## Calculated band gap, work function, surface energy and mean nearest-neighbour distance for films with (001) faces that contain zinc

This table covers 7 films with (001) faces that contain zinc. Their band gap, work function, surface energy and mean nearest-neighbour distance come from PBE calculations run in VASP.

```
crystal       crystal structure    film  band gap (eV)  work function (eV)  surface energy (J/m²)  mean nearest-neighbour distance (Å)
ZnBi2O6(001)           P4_2/mnm  14.9 Å          0.000                6.72                  1.412                               2.0898
ZnCuS4(001)              P2_1/c   5.9 Å          0.000                5.35                  0.135                               2.1844
Zn2As3I(001)               C2/c  15.4 Å          0.000                4.74                  0.651                               2.5189
Zn2Cu3(001)                Immm  20.0 Å          0.000                4.40                  1.434                               2.5768
Zn2Al5(001)                C2/m   8.3 Å          0.000                4.17                  0.928                               2.7272
ScZn2(001)             I4_1/amd   5.9 Å          0.000                3.29                  0.877                               2.7405
Mg2Zn(001)                 C2/c  10.0 Å          0.000                3.84                  0.564                               2.9291
```

At 1.434 J/m², the surface energy of Zn2Cu3(001) is the highest in the set, and at 0.135 J/m², that of ZnCuS4(001) is the lowest. No clear link between the surface energy and the mean nearest-neighbour distance appears in these data. ZnBi2O6(001) and Zn2Cu3(001) have nearly the same surface energy, 1.412 J/m² and 1.434 J/m², but clearly different mean nearest-neighbour distances: 2.0898 Å and 2.5768 Å.